Results for crystals that contain aluminium: density of states near the Fermi level and Fermi velocity

Listed below are 9 crystals that contain aluminium together with their density of states near the Fermi level and Fermi velocity. These quantities were computed with PBE, and the calculations were run in CP2K 2026.2. Prior to these calculations, the structures were relaxed with PBEsol. The column for mean atomic mass is derived from the composition of each crystal rather than from the calculations.

\begin{tabular}{lrrrr}
\hline
crystal & structure & DOS within 0.2 eV of the Fermi level (states/eV per atom) & mean atomic mass (u) & mean Fermi velocity (×10⁵ m/s) \\
\hline
CrAl2 & P6/mmm & 0.70 & 35 & 2.58 \\
Li2AlPd & F-43m & 0.36 & 37 & 8.57 \\
TiAl2Cu & R3m & 0.57 & 41 & 3.16 \\
TaAlC2 & P4/mmm & 0.23 & 58 & 4.97 \\
ZnAlPd & half-Heusler & 0.40 & 66 & 10.32 \\
AlNiRuMo & P4mm & 0.73 & 71 & 3.68 \\
TaAl2 & I4/mmm & 0.65 & 78 & 5.09 \\
AlRu2Mo & Heusler & 0.90 & 81 & 2.52 \\
AlCoNiIr & Pmmm & 1.18 & 84 & 2.50 \\
\hline
\end{tabular}

In general, the Fermi velocity tends to be lower where the density of states near the Fermi level is higher. One deviation concerns ZnAlPd and TaAlC2. The density of states near the Fermi level is higher for ZnAlPd, at 0.40 states/eV per atom against 0.23 states/eV per atom, but the Fermi velocity of ZnAlPd, 10.32 ×10⁵ m/s, is higher than that of TaAlC2, 4.97 ×10⁵ m/s.